In this section we compare 9 films with (100) faces. With LDA in CP2K, we calculate their ionisation energy and minimum direct gap, which the table lists. Before these calculations, we relax the crystal structures with r2SCAN.

<table>
<tr><th>crystal</th><th>crystal structure</th><th>film</th><th>ionisation energy (eV)</th><th>minimum direct gap (eV)</th></tr>
<tr><td>ZnCd2Se2S(100)</td><td>I-4m2</td><td>4.2 Å</td><td>5.85</td><td>1.96</td></tr>
<tr><td>Cu2SnTe3(100)</td><td>Imm2</td><td>4.3 Å</td><td>4.76</td><td>0.32</td></tr>
<tr><td>GaTlTe2(100)</td><td>I4/mcm</td><td>8.4 Å</td><td>5.53</td><td>0.78</td></tr>
<tr><td>Si5C(100)</td><td>I-4m2</td><td>5.4 Å, H-capped</td><td>4.15</td><td>0.43</td></tr>
<tr><td>Zn2CdSeS2(100)</td><td>I-4m2</td><td>5.9 Å</td><td>5.81</td><td>1.73</td></tr>
<tr><td>YSc2InN4(100)</td><td>I4/mmm</td><td>11.6 Å</td><td>4.16</td><td>0.89</td></tr>
<tr><td>Al2Ga3As5(100)</td><td>I-4m2</td><td>8.0 Å</td><td>5.16</td><td>1.32</td></tr>
<tr><td>ZnCdHgTe3(100)</td><td>Imm2</td><td>9.0 Å</td><td>5.23</td><td>1.14</td></tr>
<tr><td>In5Sb2As3(100)</td><td>I-4m2</td><td>4.4 Å</td><td>4.87</td><td>0.88</td></tr>
</table>

Of all the crystals here, ZnCd2Se2S(100) shows the largest minimum direct gap, at 1.96 eV, while Cu2SnTe3(100) shows the smallest minimum direct gap, at 0.32 eV. As a rule, the table shows a higher ionisation energy for crystals whose minimum direct gap is larger.

The trend breaks for YSc2InN4(100) and GaTlTe2(100). Although the minimum direct gap of YSc2InN4(100) is larger (0.89 eV, compared with 0.78 eV for GaTlTe2(100)), the ionisation energy of YSc2InN4(100) is lower (4.16 eV, compared with 5.53 eV). The mean minimum direct gap is 1.61 eV for the 3 crystals that contain cadmium, compared with 0.77 eV for the rest of the table.